The table lists the maximum zone-centre phonon frequency without LO shift, elastic constant C44, bulk modulus and lattice parameter a of 9 crystals with the zinc-blende structure, calculated with r2SCAN in VASP 6.6.1.

```
crystal,"max. phonon at Γ, no LO shift (cm⁻¹)",C44 (GPa),bulk modulus (GPa),a (Å)
BN,1040.5,469.82,391.32,3.613
BP,819.9,199.17,170.24,4.532
BAs,699.3,157.35,142.28,4.787
AlN,670.5,199.14,212.63,4.367
BSb,601.7,108.39,104.76,5.257
SiSn,349.1,51.66,64.24,6.015
ZnS,270.9,50.04,76.92,5.389
MnSe,208.2,19.30,56.57,5.925
CuI,129.7,24.05,44.23,6.019
```

A higher elastic constant C44 mostly goes with a higher maximum zone-centre phonon frequency without LO shift in this table. AlN goes against this tendency. Its elastic constant C44 is higher than that of BAs (199.14 GPa against 157.35 GPa), yet its maximum zone-centre phonon frequency without LO shift, 670.5 cm⁻¹, is lower than the 699.3 cm⁻¹ of BAs. For the elastic constant C44, the extremes are BN at 469.82 GPa and MnSe at 19.30 GPa.